# Crystals of space group P4_2/mmc compared by band gaps

For 8 crystals of space group P4_2/mmc, band gaps were calculated with HSEsol, using VASP 6.6.1. The results are collected below. The geometries come from a prior relaxation with PBEsol. Unlike the other values, the mean atomic mass comes directly from the formula.

| crystal | mean atomic mass (u) | band gap (eV) |
|---|---|---|
| PbS | 120 | 0.0 |
| PtS | 114 | 1.6 |
| AgO | 62 | 0.0 |
| CsRbMnHgF6 | 59 | 0.6 |
| BaSrZrSnO6 | 53 | 5.2 |
| NiS | 45 | 1.2 |
| CuO | 40 | 0.0 |
| NaO | 19 | 0.0 |

No consistent trend connects the band gaps to the mean atomic masses in this set.